We use the unnamed code to calculate, with r2SCAN, the bulk modulus, Fermi velocity, elastic constant C13 and density of states near the Fermi level of 10 crystals of space group P4/mmm. The table collects the results.

```
crystal,bulk modulus (GPa),mean Fermi velocity (×10⁵ m/s),C13 (GPa),DOS within 0.2 eV of the Fermi level (states/eV per atom)
CuIr2W,282,5.50,224,0.7
TiIr2W,294,4.42,206,0.7
Nb2CuRu,205,3.23,188,0.7
NiAgRu2,229,3.38,182,1.2
AgRu3,231,3.79,175,1.2
AgRh3,206,4.08,156,1.0
NiCu2Ag,156,5.02,144,0.5
TiAlC2,227,4.42,139,0.5
Ti2RuMo,204,4.98,129,0.8
TiGa,127,4.72,91,0.6
```

Crystals with a higher elastic constant C13 mostly have a higher bulk modulus as well. The tendency fails for Nb2CuRu against AgRu3: the elastic constant C13 of Nb2CuRu is higher (188 GPa versus 175 GPa), and still its bulk modulus is lower (205 GPa versus 231 GPa). We find the highest elastic constant C13 for CuIr2W, at 224 GPa, and the lowest elastic constant C13 for TiGa, at 91 GPa.